Fermi velocity and density of states near the Fermi level across crystals of three elements

Here are 11 crystals of three elements. We calculated their Fermi velocity and density of states near the Fermi level with PBE, using Quantum ESPRESSO. One thing to know: the crystal structures came from an earlier relaxation with LDA. The mean atomic mass is here for reference. It's fixed by the formula, not computed.

```
crystal,mean Fermi velocity (×10⁵ m/s),mean atomic mass (u),DOS within 0.2 eV of the Fermi level (states/eV per atom)
Nb2AsP (Imm2),3.37,72.93,0.17
TaNbN2 (P3m1),3.42,75.47,0.25
NbAlRu2 (P4/mmm),4.54,80.51,0.30
CuPbO2 (P4/mmm),4.95,75.69,0.31
MgHfBi2 (R-3m),5.56,155.19,0.36
In2SbP (Cm),8.38,95.59,0.41
PdPTe (Cm),7.58,88.33,0.42
TaNbC2 (P-6m2),6.06,74.47,0.44
TaWMo (Fmm2),7.90,153.58,0.46
Nb2WMo (P2/m),6.81,116.40,0.58
VBC (P-6m2),4.46,24.59,0.63
```

Put the mean atomic mass next to the Fermi velocity. Mostly, when one goes up, so does the other. The trend isn't perfect. Compare NbAlRu2 with TaNbC2. Mean atomic mass: 80.51 u and 74.47 u. Fermi velocity: 4.54 ×10⁵ m/s and 6.06 ×10⁵ m/s. So NbAlRu2 has the higher mean atomic mass, but its Fermi velocity is lower.